# Comparison of elastic constant C11, longitudinal speed of sound, Debye temperature and minimum direct gap across crystals that contain zinc

For 15 crystals that contain zinc, the elastic constant C11, longitudinal speed of sound, Debye temperature and minimum direct gap were calculated with WC in SIESTA. The results follow.

| crystal | C11 (GPa) | longitudinal speed of sound (km/s) | elastic Debye temperature (K) | minimum direct gap (eV) |
|---|---|---|---|---|
| ZnCd3Te4 (P-43m) | 56.7 | 3.310 | 159.2 | 0.8 |
| ZnHgS2 (P6_3mc) | 82.2 | 3.766 | 194.1 | 0.5 |
| ZnCd3Se4 (P-43m) | 72.2 | 3.845 | 199.6 | 0.7 |
| ZnTe (zinc blende) | 72.8 | 3.876 | 219.4 | 1.2 |
| Zn2TeSe (R3m) | 91.7 | 4.022 | 231.4 | 0.5 |
| MgZn2Se3 (I-4m2) | 89.3 | 4.272 | 240.8 | 1.7 |
| ZnAlSbSe (R3m) | 92.9 | 4.397 | 264.1 | 0.2 |
| ZnCd3S4 (P-43m) | 84.2 | 4.513 | 245.0 | 1.3 |
| Zn3TeS2 (I-4m2) | 109.2 | 4.541 | 270.9 | 1.2 |
| Zn3CdSeS3 (P3m1) | 101.7 | 4.599 | 266.2 | 0.8 |
| ZnSiAs2 (I-42d) | 125.3 | 5.511 | 365.6 | 1.1 |
| ZnAlPSe (R3m) | 130.4 | 5.641 | 369.4 | 2.1 |
| ZnO (P4_2/mnm) | 151.8 | 5.795 | 371.2 | 0.9 |
| ZnCu2SiS4 (I-4) | 126.7 | 5.921 | 377.6 | 1.8 |
| TiZn2PbO6 (R3) | 289.0 | 6.050 | 444.7 | 1.3 |

At the two ends of the range in Debye temperature stand TiZn2PbO6, with 444.7 K, and ZnCd3Te4, with 159.2 K. Where the longitudinal speed of sound is higher, the Debye temperature is mostly higher too. ZnCd3S4 and ZnAlSbSe depart from this. ZnCd3S4 has the higher longitudinal speed of sound (4.513 km/s against 4.397 km/s), yet its Debye temperature is lower (245.0 K against 264.1 K). Averaged over the 4 crystals that contain cadmium, the Debye temperature is 217.5 K. The remaining crystals average 304.5 K. Not all of these crystals need be attainable in practice. Calculations of this type cannot decide that, and some exist only on paper.